**Volume per atom and density across crystals of two elements**

This brief covers 7 crystals of two elements. Their volume per atom and density, as listed in the table, were calculated with PBE in the unnamed plane-wave code. The mean atomic mass is not a calculated result but follows directly from the chemical formula.

| crystal | volume per atom (Å³) | density (g/cm³) | mean atomic mass (u) |
|---|---|---|---|
| Na2Bi (CdI2 type) | 29.1 | 4.8 | 85.0 |
| Ti6Ge (I4/mmm) | 18.1 | 4.7 | 51.4 |
| Be2S5 (R-3m) | 16.3 | 2.6 | 25.5 |
| Ge2Sn3 (Fmmm) | 24.3 | 6.8 | 100.3 |
| KHf (CsCl type) | 32.1 | 5.6 | 108.8 |
| PdTe3 (Cu3Au type) | 25.3 | 8.0 | 122.3 |
| Hg2H3 (Pm-3m) | 13.1 | 10.2 | 80.8 |

The volume per atom ranges from 13.1 Å³ for Hg2H3 to 32.1 Å³ for KHf. Mean atomic mass and volume per atom broadly go together in this set, with a higher mean atomic mass usually matched by a larger volume per atom. The tendency does not hold for Ge2Sn3 and Na2Bi. Although Ge2Sn3 has a higher mean atomic mass (100.3 u, against 85.0 u for Na2Bi), its volume per atom of 24.3 Å³ is smaller than the 29.1 Å³ of Na2Bi.

Volumes calculated with PBE tend to be somewhat larger than measured values, so the resulting densities are slightly low.